### Computed shortest interatomic distances across a set of crystals that contain arsenic

Listed here are 12 crystals that contain arsenic together with their shortest interatomic distances, which were obtained from PBE calculations in the unnamed plane-wave code. Unlike the other columns, the mean atomic mass comes from the formula alone, not from the calculations.

```
crystal    structure  mean atomic mass (u)  shortest distance (Å)
Be3As2         P-3m1                  35.4                   2.27
AsN        CsCl type                  44.5                   2.46
AlAs        wurtzite                  51.0                   2.48
GaAs     zinc blende                  72.3                   2.49
TaAs          I4_1md                 127.9                   2.62
NbAs          I4_1md                  83.9                   2.63
VAs        CsCl type                  62.9                   2.66
TaAs       CsCl type                 127.9                   2.78
NbAs       CsCl type                  83.9                   2.79
SbAs     zinc blende                  98.3                   2.83
BiAs     zinc blende                 142.0                   2.90
TlAs       CsCl type                 139.7                   3.19
```

Across the table, the shortest interatomic distance ranges from 2.27 Å for Be3As2 to 3.19 Å for TlAs. There is a general tendency for the shortest interatomic distance to be larger where the mean atomic mass is higher.

One deviation concerns TaAs (I4_1md) and NbAs (CsCl type), where the mean atomic mass is higher for TaAs (I4_1md) (127.9 u, compared with 83.9 u for NbAs (CsCl type)) but the shortest interatomic distance of TaAs (I4_1md) (2.62 Å) is smaller than that of NbAs (CsCl type) (2.79 Å). In VAs 2.66 Å, NbAs (CsCl type) 2.79 Å, TaAs (CsCl type) 2.78 Å, only one element changes, moving down its group, yet the shortest interatomic distance neither rises nor falls all the way.